Calculated band gaps of crystals of two elements

For 16 crystals of two elements, the band gaps were calculated with PBEsol0, using VASP, and are collected in the table. The calculations were performed on structures relaxed in advance with PBEsol. No calculation is involved in the mean atomic mass, which is fixed by the formula.

| crystal | structure | band gap (eV) | mean atomic mass (u) |
|---|---|---|---|
| TiO2 | Pbcn | 4.9 | 26.62 |
| TiO2 | C2/m | 5.1 | 26.62 |
| GaAs | wurtzite | 2.0 | 72.32 |
| Ag2O | Pn-3m | 1.9 | 77.25 |
| OsP2 | Pnnm | 2.2 | 84.06 |
| SnO2 | P3_221 | 4.0 | 50.24 |
| CaF2 | Pnnm | 9.7 | 26.02 |
| Cs2Pt | P6_3/mmc | 3.3 | 153.63 |
| Ge3As4 | P31c | 0.7 | 73.94 |
| CoGe | P2_13 | 0.0 | 65.78 |
| SnO2 | P3_121 | 4.0 | 50.24 |
| SrTe | rock salt | 3.0 | 107.61 |
| InN | wurtzite | 1.3 | 64.41 |
| Ge3N4 | P6_3/m | 4.2 | 39.13 |
| FeP2 | Pnnm | 2.3 | 39.26 |
| HgS | zinc blende | 0.6 | 116.33 |

Where the band gap is larger, the mean atomic mass is usually lower. One exception is given by Cs2Pt and CoGe, with values of band gap of 3.3 eV and 0.0 eV and values of mean atomic mass of 153.63 u and 65.78 u. Here the crystal with the larger band gap, Cs2Pt, has the higher mean atomic mass.